### Computed maximum gap near the Fermi level, distance to the site's neighbours and change in volume per atom across point defects in crystals that contain antimony

The following table gives maximum gap near the Fermi level, distance to the site's neighbours and change in volume per atom for each of 10 point defects in crystals that contain antimony, as calculated at the PBE+D3(BJ) level in VASP 6.6.1.

| crystal | crystal structure | defect | max. gap near the Fermi level (eV) | mean distance to neighbours (Å) | change in volume (%) |
|---|---|---|---|---|---|
| SbSeI | Pnma | 25% Pb | 1.21 | 3.1171 | 1.8 |
| SbSBr | Pnma | 25% Pb | 1.60 | 2.9467 | 1.7 |
| SbSI | Pnma | Pb-doped, cell of 24 atoms | 1.48 | 2.8954 | 0.4 |
| SbBr3 | R-3 | Sn-doped, cell of 32 atoms | 1.53 | 2.8100 | -0.5 |
| BiSbSe3 | Pnma | 12.5% Sn | 0.55 | 3.0010 | -0.6 |
| Sb2S3 | Pnma | Sn-doped, cell of 40 atoms | 0.91 | 2.6311 | -0.6 |
| BiSb3Te2Se4 | Pm | Sn-doped, cell of 30 atoms | 0.29 | 2.8209 | -0.6 |
| Bi3SbTe6 | Cm | Zr-doped, cell of 30 atoms | 0.33 | 2.9376 | -1.0 |
| Bi2Sb2Se3S3 | Pm | 16.7% P | 0.80 | 2.6703 | -1.1 |
| Sb2Te2S | R3m | 7.14% As | 0.31 | 2.7431 | -1.2 |

Of all entries, Sb2Te2S with 7.14% As shows the smallest change in volume per atom, -1.2 %, and SbSeI with 25% Pb the largest, 1.8 %. When the crystals are compared pairwise, the one with the larger change in volume per atom mostly has the larger maximum gap near the Fermi level too. An exception is found in Sn-doped BiSb3Te2Se4 and Bi2Sb2Se3S3 with 16.7% P. The change in volume per atom is -0.6 % for Sn-doped BiSb3Te2Se4 and -1.1 % for Bi2Sb2Se3S3 with 16.7% P, so Sn-doped BiSb3Te2Se4 has the larger change in volume per atom, while its maximum gap near the Fermi level, 0.29 eV, is smaller than that of Bi2Sb2Se3S3 with 16.7% P, 0.80 eV. Among the entries, 4 contain bismuth. Their mean change in volume per atom is -0.8 %, compared with 0.3 % for the rest.